The table lists the ionisation energy, surface energy and band gap of 13 films with (11-20) faces. All values were calculated with PBEsol+D3(BJ) in SIESTA.

```
crystal          crystal structure    film  ionisation energy (eV)  surface energy (J/m²)  band gap (eV)
Sr2IN(11-20)                  R-3m   5.9 Å                   2.300                   1.02            0.5
KBiS2(11-20)                  R-3m   8.3 Å                   4.402                   0.71            1.9
Zn2AsBr(11-20)                 R3m   8.1 Å                   5.207                   0.49            1.4
AlInP2(11-20)                  R3m   6.1 Å                   5.367                   1.12            0.5
MgZnO2(11-20)                 P3m1   8.2 Å                   5.628                   1.77            2.2
Cd2HgS3(11-20)                P3m1   8.3 Å                   5.766                   0.65            1.5
MgHgS2(11-20)                  R3m   6.1 Å                   5.795                   0.74            2.0
In2S3(11-20)                  R-3c  13.1 Å                   6.098                   0.87            0.4
CdS(11-20)                wurtzite   4.1 Å                   6.108                   0.62            2.6
CdZnS2(11-20)                 P3m1   7.9 Å                   6.256                   0.66            2.4
Zn3Cd2S5(11-20)                R3m   7.8 Å                   6.258                   0.71            2.4
LaAgF4(11-20)                 R-3m   4.1 Å                   6.689                   0.75            3.7
RbLaF4(11-20)                 R-3m   8.3 Å                   6.837                   0.65            6.2
```

As a rule, the ionisation energy is higher where the band gap is larger. The rule is not strict. Compare KBiS2(11-20) and In2S3(11-20). The band gap of KBiS2(11-20) is larger: 1.9 eV against 0.4 eV. But its ionisation energy is lower: 4.402 eV against 6.098 eV.